## Results for crystals of space group P4/mmm that contain ruthenium: c-axis Drude plasma energy, basal-plane phonon-limited resistivity at 300 K and c-axis product of resistivity and mean free path

For 13 crystals of space group P4/mmm that contain ruthenium I calculated the c-axis Drude plasma energy, basal-plane phonon-limited resistivity at 300 K and c-axis product of resistivity and mean free path with PBEsol, using the unnamed plane-wave code. The results are in the table.

```
crystal   c-axis Drude plasma energy (eV)  basal-plane phonon-limited resistivity at 300 K (μΩ cm)  c-axis product of resistivity and mean free path (×10⁻¹⁶ Ω m²)
TaCo2Ru                             5.705                                                    17.84                                                           5.671
AlGaRu2                             7.266                                                     8.35                                                           6.004
Pt3Ru                               5.962                                                     8.49                                                           7.667
TiGaRu2                             5.938                                                    16.35                                                           7.769
CuRu3                               5.340                                                    14.81                                                           8.941
AlRu2Si                             6.264                                                     6.42                                                           9.833
Al2CuRu                             5.027                                                     8.65                                                          12.007
TaAl2Ru3                            4.728                                                     8.73                                                          12.662
Al2Ru                               5.420                                                     6.38                                                          12.843
Al2PtRu                             5.056                                                     2.95                                                          17.911
Al3Co2Ru                            3.651                                                     7.00                                                          19.475
Al3PtRu2                            4.286                                                     8.03                                                          20.417
TiTa3Ru2                            2.820                                                    32.02                                                          22.248
```

- TiTa3Ru2 had the largest c-axis product of resistivity and mean free path in the table (22.248 ×10⁻¹⁶ Ω m²), and TaCo2Ru had the smallest c-axis product of resistivity and mean free path (5.671 ×10⁻¹⁶ Ω m²).
- Crystals with a larger c-axis product of resistivity and mean free path mostly had a lower c-axis Drude plasma energy.
- AlRu2Si and TaCo2Ru did not fit this. The c-axis product of resistivity and mean free path of AlRu2Si was larger (9.833 ×10⁻¹⁶ Ω m² against 5.671 ×10⁻¹⁶ Ω m²), but its c-axis Drude plasma energy was higher, 6.264 eV against 5.705 eV.